## Crystals of two elements, with calculated mean nearest-neighbour distance and density

Calculations with CHGNet 0.3.0 in the chgnet package gave the mean nearest-neighbour distance and density of 13 crystals of two elements, which are collected in the table. Mean atomic masses follow from the formulas alone and are not part of the computed results.

```
crystal             mean atomic mass (u)  mean nearest-neighbour distance (Å)  density (g/cm³)
FeB2 (P6/mmm)                       25.8                               1.9051            5.881
Mo2N (I4_1/amd)                     68.6                               2.1077            9.343
TcN (NiAs type)                     55.5                               2.1631            9.469
BSb (zinc blende)                   66.3                               2.2845            5.996
CuCl (zinc blende)                  49.5                               2.3384            4.175
ZnS (zinc blende)                   48.7                               2.3590            4.003
NiSe (R3m)                          68.8                               2.3963            7.087
PtSi2 (Pnnm)                        83.8                               2.3977            8.600
Ta3S2 (Aem2)                       121.4                               2.4946           10.927
RuGe (P2_13)                        86.8                               2.5049            9.974
Ge7Sn (Cm)                          78.4                               2.5185            5.136
CrSb2 (Pnn2)                        98.5                               2.7148            7.195
TaAl5 (P6_322)                      52.6                               2.7904            5.410
```

The highest density in the table is that of Ta3S2, at 10.927 g/cm³, and the lowest is that of ZnS, at 4.003 g/cm³. As a tendency, the crystals whose density is higher also show a higher mean atomic mass. Against the tendency, TcN shows a higher density than Ge7Sn (9.469 g/cm³ against 5.136 g/cm³) together with a lower mean atomic mass (55.5 u against 78.4 u). Comparing Ge7Sn with TcN: the mean atomic mass is higher for Ge7Sn, but so is the volume per atom, 25.3 Å³ against 9.8 Å³. With density given by mass over volume per atom, the greater volume makes Ge7Sn the less dense of the two. Likewise, FeB2 has the higher density when compared with CuCl, with 5.881 g/cm³ against 4.175 g/cm³. Its mean atomic mass is nevertheless lower: 25.8 u for FeB2 and 49.5 u for CuCl. The volume per atom accounts for the density of CuCl falling below that of FeB2 despite its heavier atoms: 19.7 Å³ for CuCl, against 7.3 Å³. As density equals mean atomic mass divided by volume per atom, the extra room more than offsets the additional mass.